Results for crystals that contain tantalum: volume per atom, maximum zone-centre phonon frequency without LO shift, density and elastic constant C11

The table lists volume per atom, maximum zone-centre phonon frequency without LO shift, density and elastic constant C11 for 9 crystals that contain tantalum. I calculated every value with MACE-MPA-0, running MACE.

| crystal | structure | volume per atom (Å³) | max. phonon at Γ, no LO shift (cm⁻¹) | density (g/cm³) | C11 (GPa) |
|---|---|---|---|---|---|
| TaW6N7 | R-3 | 10.563 | 657 | 15.519 | 367 |
| Ta5Mo3 | P4/mmm | 17.165 | 219 | 14.421 | 417 |
| Ta3Sb2 | R-3m | 20.625 | 168 | 12.662 | 193 |
| ZrTaCN | P4/mmm | 11.774 | 516 | 10.514 | 537 |
| TaAlCuAg | F-43m | 15.437 | 253 | 10.202 | 155 |
| ScTaBO | P-6m2 | 11.822 | 531 | 8.874 | 399 |
| TaAlN2 | P3m1 | 11.804 | 659 | 8.298 | 340 |
| Ba2TaFeO6 | P4/mmm | 13.944 | 652 | 7.234 | 272 |
| TaSi3Ge4 | P-4m2 | 22.295 | 328 | 5.174 | 98 |

Of all the crystals here, TaAlN2 has the highest maximum zone-centre phonon frequency without LO shift (659 cm⁻¹) and Ta3Sb2 the lowest (168 cm⁻¹). There is a tendency for a higher maximum zone-centre phonon frequency without LO shift to come with a smaller volume per atom.

Compare Ba2TaFeO6 with ZrTaCN. The maximum zone-centre phonon frequency without LO shift of Ba2TaFeO6 is higher (652 cm⁻¹ against 516 cm⁻¹), and still its volume per atom of 13.944 Å³ is larger than that of ZrTaCN, which is 11.774 Å³. Another case is TaSi3Ge4, which has a higher maximum zone-centre phonon frequency without LO shift than Ta5Mo3 (328 cm⁻¹ vs. 219 cm⁻¹) and still ends up with a larger volume per atom: 22.295 Å³, compared with 17.165 Å³ for Ta5Mo3.